This table records the calculated maximum shift of a host atom, density of states near the Fermi level and outward shift of the neighbours for 8 point defects in crystals that contain potassium. All calculations were done with PBEsol in the unnamed plane-wave code.

```
crystal,crystal structure,defect,max. shift of a host atom (Å),DOS within 0.4 eV of the Fermi level (states/eV per atom),mean outward shift of neighbours (Å)
KNi2Se2,I4/mmm,"Ni vacancy, cell of 24 atoms",0.0,1.048,-0.02
KFe2As2,I4/mmm,"Fe vacancy, cell of 24 atoms",0.1,0.707,-0.05
KFeF3,I4/mcm,"F vacancy (site 2 of 2), cell of 29 atoms",0.1,0.651,-0.13
K2RhF6,P-3m1,"K vacancy, cell of 26 atoms",0.2,0.535,0.06
KHg2,Imma,"K vacancy, cell of 23 atoms",0.1,0.465,-0.04
K2Mg3Ga3,R3m,"Mg vacancy (next to 4 Ga and 4 K), cell of 31 atoms",0.6,0.333,-0.13
K2AuBr4,P4/mmm,"Br-on-Au antisite, cell of 28 atoms",0.6,0.314,0.62
KLaTaFeO6,P4mm,"O vacancy (site 2 of 4), cell of 29 atoms",0.4,0.272,-0.06
```

Comparing the outward shift of the neighbours with the density of states near the Fermi level gave no clear pattern for the crystals in the table.